Table of lattice parameter a, degree of spin polarisation near the Fermi level, maximum atomic spin moment and density of states near the Fermi level for crystals of space group R-3m that contain tin

For 12 crystals of space group R-3m that contain tin, the lattice parameter a, degree of spin polarisation near the Fermi level, maximum atomic spin moment and density of states near the Fermi level were calculated with PBEsol using VASP 6.6.1, and the results are collected in the following table.

```
crystal	a (Å)	degree of spin polarisation (%)	max. spin moment of an atom (μB)	DOS within 0.2 eV of the Fermi level (states/eV per atom)
Mn2GaCo4Sn	4.08	75.7	2.892	0.44
Co3Sn2S2	5.29	29.1	0.315	0.52
Co3Sn2Se2	5.35	30.4	0.288	0.55
Fe3Sn2	5.25	9.6	2.056	0.56
Co3GeSnS2	5.11	10.3	0.171	0.60
Fe6SiSn	4.04	16.0	2.491	0.73
Fe3Mo3Sn2	4.36	18.9	2.254	0.81
Co3Au3Sn2	4.09	55.4	1.636	0.91
Ru6GeSn	4.30	1.7	0.684	1.13
Co3Sn2	5.21	50.7	0.451	1.20
Ru3Sn2	5.55	4.9	0.295	1.24
Co6HgSn	4.15	70.6	1.716	1.44
```

Among the crystals in the table, Mn2GaCo4Sn has the largest maximum atomic spin moment, at 2.892 μB, and Co3GeSnS2 the smallest, at 0.171 μB. As a rule, though not without exceptions, the crystals whose maximum atomic spin moment is larger are those whose lattice parameter a is smaller. A case that does not fit is that of Co3Sn2S2 and Co3GeSnS2. The maximum atomic spin moment is 0.315 μB for Co3Sn2S2 and 0.171 μB for Co3GeSnS2, and the lattice parameter a is 5.29 Å and 5.11 Å, so the crystal with the larger maximum atomic spin moment here has the larger lattice parameter a. If the table is divided into the 3 crystals that contain iron and the others, the mean maximum atomic spin moment of the two groups is 2.267 μB and 0.939 μB respectively.